Density of states near the Fermi level and work function of films with (111) faces

The density of states near the Fermi level and work function given below for 13 films with (111) faces come from calculations with PBE in SIESTA. Before the calculations, the structures were relaxed with a different method, PBEsol.

| crystal | crystal structure | film | DOS within 0.2 eV of the Fermi level (states/eV per atom) | work function (eV) |
|---|---|---|---|---|
| TaCo3(111) | Cu3Au type | 4.1 Å | 1.86 | 4.532 |
| Pd2Pt(111) | – | 13 Å, Pt at the surface | 2.16 | 5.798 |
| NiSi2(111) | fluorite | 12.5 Å | 0.31 | 4.436 |
| Rb2WCl6(111) | Fm-3m | 17.0 Å | 1.22 | 3.747 |
| ScIr3(111) | Cu3Au type | 9.0 Å | 0.99 | 4.257 |
| Sc9Al2In(111) | – | 8 Å, Al at the surface | 1.50 | 3.171 |
| Mg2Sc9In(111) | – | 8 Å, Mg at the surface | 1.74 | 3.108 |
| TiPd3(111) | Cu3Au type | 8.9 Å | 0.42 | 4.790 |
| AlPt3(111) | Cu3Au type | 6.7 Å | 0.90 | 5.119 |
| Fe3Pt(111) | Cu3Au type | 4.2 Å | 1.16 | 4.708 |
| MnNi3(111) | Cu3Au type | 8.1 Å | 1.10 | 4.666 |
| Ti2Ni(111) | antifluorite | 10.0 Å | 1.68 | 2.251 |
| InAg3(111) | Cu3Au type | 7.2 Å | 0.43 | 4.330 |

The work function does not follow the density of states near the Fermi level in any evident way here. Pd2Pt(111) stands out with the highest density of states near the Fermi level, 2.16 states/eV per atom, whereas the lowest value, 0.31 states/eV per atom, is found for NiSi2(111).